# Table of mean nearest-neighbour distance and density for crystals that contain scandium

This table gives calculated mean nearest-neighbour distance and density for 10 crystals that contain scandium. The calculations used PET-MAD-S 1.6 and were run in UPET. The chemical formula fixes the mean atomic mass, so this quantity requires no calculation.

```
crystal             mean atomic mass (u)  mean nearest-neighbour distance (Å)  density (g/cm³)
YScAl3N5 (Imm2)                    28.48                               2.0755            4.567
LaSc4Al2N7 (I4mm)                  33.62                               2.0688            4.768
YScAl2N4 (P2/m)                    30.48                               2.1413            4.779
Sc3Al2InN6 (P4mm)                  32.31                               2.0745            5.046
Sc2GaInO6 (P-3m1)                  37.04                               2.0630            5.058
Sc3PbB (Pm-3m)                     70.58                               2.5291            5.749
Ba2ScNbO6 (P4/mmm)                 50.85                               2.1732            6.022
ScGe4Bi3Te10 (Pm)                 124.36                               2.8437            6.342
LaSc2Ga3N6 (P3m1)                  43.50                               2.2114            6.404
ScRu (CsCl type)                   73.01                               2.7669            7.435
```

Of the crystals listed, ScGe4Bi3Te10 has the largest mean nearest-neighbour distance, at 2.8437 Å, and Sc2GaInO6 has the smallest, at 2.0630 Å. Crystals with a higher mean atomic mass generally have a larger mean nearest-neighbour distance as well.

The tendency does not hold for Sc2GaInO6 and YScAl3N5: Sc2GaInO6 has the higher mean atomic mass of the two, 37.04 u against 28.48 u, but its mean nearest-neighbour distance, 2.0630 Å, is smaller than that of YScAl3N5, 2.0755 Å. Similarly, LaSc4Al2N7 has a higher mean atomic mass than YScAl2N4 (33.62 u and 30.48 u, respectively), whereas its mean nearest-neighbour distance is smaller, at 2.0688 Å against 2.1413 Å for YScAl2N4.